This table gathers calculated values of effective hole mass, effective electron mass and band gap for 8 crystals that contain scandium. The calculations used AM05 and were run in VASP. The geometries used here come from earlier relaxations with PBEsol. The mean atomic mass is not a calculated result but follows directly from the formula.

| crystal | hole mass (mₑ) | electron mass (mₑ) | mean atomic mass (u) | band gap (eV) |
|---|---|---|---|---|
| ScInSi2O7 (C2/m) | 2.761 | 0.50 | 29.8 | 3.7 |
| ScInSi2O7 (C2/c) | 2.721 | 0.47 | 29.8 | 3.7 |
| ScZnInO4 (R3m) | 1.922 | 0.27 | 41.3 | 1.9 |
| ScAl2N3 (P3m1) | 1.887 | 0.84 | 23.5 | 3.0 |
| KScSn2O6 (P4/mmm) | 1.434 | 0.24 | 41.7 | 1.6 |
| ScZnAlO4 (R3m) | 1.086 | 0.32 | 28.8 | 2.6 |
| ScAlGa4In2Se12 (P1) | 0.795 | 0.18 | 76.4 | 0.6 |
| Sc4InN5 (I4/m) | 0.439 | 0.56 | 36.5 | 0.9 |

The mean atomic mass and the effective electron mass broadly move in opposite directions: where the mean atomic mass is higher, the effective electron mass is mostly smaller. Compare Sc4InN5 and ScZnAlO4: the mean atomic mass is higher for Sc4InN5 (36.5 u against 28.8 u), while the effective electron mass of Sc4InN5 is larger (0.56 mₑ against 0.32 mₑ). The effective electron mass is largest for ScAl2N3 (0.84 mₑ) and smallest for ScAlGa4In2Se12 (0.18 mₑ).